For 14 crystals of space group P4/mmm I have put together the mean nearest-neighbour distances below. None of these numbers are measured. They come from LDA calculations run in VASP 6.6.1. The mean atomic mass is fixed by the formula, so it is not something the calculations produced.

| crystal | mean atomic mass (u) | mean nearest-neighbour distance (Å) |
|---|---|---|
| NaLiH2 | 7.99 | 2.185 |
| Li5ZrAs2N | 32.20 | 2.220 |
| BaNaNb2O6 | 44.21 | 2.173 |
| NaMn6ZnN2 | 44.60 | 2.022 |
| Mg4As2Se | 46.58 | 2.657 |
| Mg2SnPBr3 | 62.57 | 2.757 |
| BaCaPb2O6 | 68.78 | 2.262 |
| LuYN2 | 72.97 | 2.372 |
| LaLuN2 | 85.47 | 2.484 |
| TiTaCu2 | 88.98 | 2.582 |
| WMoSe6 | 94.20 | 2.429 |
| LaYBi2Se4 | 120.21 | 2.967 |
| NiPt | 126.89 | 2.576 |
| Pb2TeSe | 155.24 | 3.111 |

The mean nearest-neighbour distance and the mean atomic mass mostly move together in this table, with a larger mean nearest-neighbour distance usually meaning a higher mean atomic mass. The tendency does not hold for Mg2SnPBr3 and WMoSe6. Although Mg2SnPBr3 has a larger mean nearest-neighbour distance (2.757 Å against 2.429 Å), its mean atomic mass (62.57 u) is lower than that of WMoSe6 (94.20 u). Mg4As2Se and LuYN2 go against the trend as well. The mean nearest-neighbour distance of Mg4As2Se is larger (2.657 Å compared with 2.372 Å), but its mean atomic mass (46.58 u) is lower than that of LuYN2 (72.97 u). The mean nearest-neighbour distance is largest for Pb2TeSe (3.111 Å) and smallest for NaMn6ZnN2 (2.022 Å).